**Calculated distance to the site's neighbours, maximum atomic spin moment and substitution energy of point defects in crystals that contain iodine**

You'll find 6 point defects in crystals that contain iodine listed below together with their distance to the site's neighbours, maximum atomic spin moment and substitution energy, each calculated with PBEsol using the unnamed plane-wave code.

| crystal | crystal structure | defect | mean distance to neighbours (Å) | max. spin moment of an atom (μB) | substitution energy (eV) |
|---|---|---|---|---|---|
| ZnI2 | – | S-doped, sheet, cell of 36 atoms | 2.262 | 0.38 | 1.49 |
| Cs2PtIBr3 | Amm2 | Te-doped, cell of 28 atoms | 2.521 | 0.24 | 1.85 |
| Cr5P4I4 | P3m1 | Br-doped, cell of 26 atoms | 2.588 | 2.49 | −0.55 |
| TlAg2I3 | Cmcm | Te-doped, cell of 24 atoms | 2.678 | 0.25 | 1.62 |
| K3I2Cl | P-3m1 | Te-doped, cell of 24 atoms | 3.492 | 0.61 | 2.78 |
| BaScIO2 | Cmcm | Te-doped, cell of 30 atoms | 3.966 | 0.55 | 2.38 |

Te-doped BaScIO2 has the largest distance to the site's neighbours in the table, at 3.966 Å, and S-doped ZnI2 the smallest, at 2.262 Å. In most cases a higher substitution energy goes with a larger distance to the site's neighbours, although there are exceptions. Take S-doped ZnI2 and Br-doped Cr5P4I4, which do not fit: the substitution energy of S-doped ZnI2 is higher (1.49 eV, against −0.55 eV for Br-doped Cr5P4I4), whilst its distance to the site's neighbours is smaller (2.262 Å, against 2.588 Å). For clarity, the defects are neutral and their energies assume atoms are exchanged with the pure elements.